Listed here are 19 silicon-doped crystals that contain germanium and their distance to the site's neighbours, change in volume per atom and gap between filled and empty levels, each value calculated by the unnamed code with PBEsol.

| crystal | crystal structure | defect | mean distance to neighbours (Å) | change in volume (%) | gap between filled and empty levels (eV) |
|---|---|---|---|---|---|
| CdGeP2 | I-42d | Si-doped, cell of 32 atoms | 2.46 | 0.463 | 0.000 |
| ZnGeP2 | I-42d | Si-doped, cell of 32 atoms | 2.37 | 0.403 | 0.000 |
| MgGa2GeN4 | I-4 | Si-doped, cell of 40 atoms | 1.78 | -0.065 | 0.000 |
| Al6Ge5 | R-3c | Si-doped, cell of 44 atoms | 2.54 | -0.179 | 0.000 |
| GeSe2 | I-42d | Si-doped, cell of 48 atoms | 2.29 | -0.289 | 1.345 |
| BeCdGe2As4 | I-4 | Si-doped, cell of 40 atoms | 2.39 | -0.464 | 0.402 |
| GeS2 | I-42d | Si-doped, cell of 48 atoms | 2.14 | -0.468 | 2.348 |
| ZnGeAs2 | I-42d | Si-doped, cell of 40 atoms | 2.37 | -0.495 | 0.251 |
| CuGe2As3 | Cc | Si-doped, cell of 36 atoms | 2.40 | -0.502 | 0.000 |
| MgGeP2 | I-42d | Si-doped, cell of 40 atoms | 2.25 | -0.586 | 1.286 |
| ZnAg2GeTe4 | I-4 | Si-doped, cell of 32 atoms | 2.55 | -0.596 | 0.113 |
| Ge | P6_3/mmc | Si-doped, cell of 32 atoms | 2.42 | -0.713 | 0.000 |
| ZnCu2GeS4 | Pmn2_1 | Si-doped, cell of 32 atoms | 2.16 | -0.850 | 0.668 |
| Ge3N4 | P31c | Si-doped, cell of 28 atoms | 1.75 | -1.356 | 2.333 |
| ZnGeO3 | R3c | Si-doped, cell of 40 atoms | 1.83 | -1.448 | 1.832 |
| La2MgGeO6 | R-3 | Si-doped, cell of 40 atoms | 1.81 | -1.468 | 4.314 |
| Ge2BiSbTe5 | Cm | Si-doped, cell of 36 atoms | 2.88 | -1.505 | 0.000 |
| YNbGe2O8 | I-4 | Si-doped, cell of 24 atoms | 1.68 | -1.656 | 2.719 |
| Sc2Ge2O7 | C2/m | Si-doped, cell of 33 atoms | 1.64 | -1.685 | 4.425 |

A larger distance to the site's neighbours generally goes with a smaller gap between filled and empty levels here, though not in every case. One exception: the distance to the site's neighbours of Si-doped GeSe2 is larger than that of Si-doped MgGa2GeN4, 2.29 Å against 1.78 Å, yet its gap between filled and empty levels, 1.345 eV, is larger than 0.000 eV.